Densities of states near the Fermi level of crystals of space group I4/mmm

The table that follows gathers 11 crystals of space group I4/mmm together with their densities of states near the Fermi level. The values are not measured but calculated, with LDA as implemented in SIESTA. The geometries come from an earlier relaxation with PBE+D3(BJ). The mean atomic mass in the table is not a result of the calculations. It follows directly from the chemical formula.

| crystal | mean atomic mass (u) | DOS within 0.2 eV of the Fermi level (states/eV per atom) |
|---|---|---|
| CuBi2 | 161 | 0.50 |
| WAs2 | 111 | 0.62 |
| WGe2 | 110 | 0.30 |
| CuSn2 | 100 | 0.38 |
| In2Cu | 98 | 0.35 |
| WP2 | 82 | 0.55 |
| Ga5Te3S2 | 80 | 0.35 |
| Sr2CuBr2O2 | 62 | 0.14 |
| Sr2CoBr2O2 | 61 | 0.83 |
| Sr2FeBr2O2 | 60 | 0.36 |
| Al2Cu | 39 | 0.34 |

Of the crystals in the table, Sr2CoBr2O2 has the highest density of states near the Fermi level, 0.83 states/eV per atom, and Sr2CuBr2O2 the lowest, 0.14 states/eV per atom. I have looked for a pattern linking density of states near the Fermi level and mean atomic mass in these data and found none that is clear. If I take only the 5 crystals that contain copper, the mean density of states near the Fermi level comes to 0.34 states/eV per atom. The remaining crystals give a mean of 0.50 states/eV per atom.